For this exercise we computed the density and volume per atom of 10 crystals that contain sodium with SevenNet-l3i5, using SevenNet, and collected the results in the following table.

| crystal | structure | density (g/cm³) | volume per atom (Å³) |
|---|---|---|---|
| Na4Mg2SeS3 | Fmm2 | 2.01 | 26.052 |
| Na2BH4ClO4 | P4/nmm | 2.04 | 10.874 |
| NaAlSiO4 | P6_3 | 2.34 | 14.416 |
| Na3Sb | P6_3/mmc | 2.65 | 29.910 |
| NaYS2 | R-3m | 3.17 | 23.032 |
| BaNaSrLiH6 | F-43m | 3.27 | 13.253 |
| Na4MnTe2Cl2 | I4/mmm | 3.27 | 26.685 |
| KNa2Te3 | P-62m | 3.51 | 36.920 |
| NaCuO2 | Cmc2_1 | 3.97 | 12.380 |
| NaLaZr2O6 | Pmm2 | 5.01 | 14.608 |

Knowing the density of a crystal here tells you little about its volume per atom, since the two show no clear connection. To obtain the density, divide the mean atomic mass by the volume per atom. If the mass is given in u and the volume in Å³, a factor of 1.6605 converts the result to g/cm³.